Crystals that contain gallium: band gaps

The table lists the band gaps of 10 crystals that contain gallium, calculated with optB88-vdW in SIESTA. The structures used here are those relaxed with PBEsol. The formula, not the calculation, gives the mean atomic mass.

| crystal | structure | band gap (eV) | mean atomic mass (u) |
|---|---|---|---|
| Al3GaO6 | R3 | 4.888 | 25 |
| Sc3Ga2InN6 | P3m1 | 1.349 | 39 |
| GaP | wurtzite | 1.397 | 50 |
| GaInN2 | R-3m | 0.418 | 53 |
| Ga3AsP2 | P3m1 | 1.213 | 58 |
| CaScGa8 | C2/m | 0.000 | 64 |
| SrScGa8 | C2/m | 0.000 | 69 |
| AlGa2SbAs2 | P3m1 | 0.000 | 73 |
| BaScGa8 | C2/m | 0.000 | 74 |
| Ga2CuIr | Heusler | 0.000 | 99 |

As a rule, the band gap is smaller where the mean atomic mass is higher. The tendency fails for GaP compared with Sc3Ga2InN6: mean atomic mass 50 u against 39 u, yet band gap 1.397 eV against 1.349 eV, so its band gap is larger despite its higher mean atomic mass.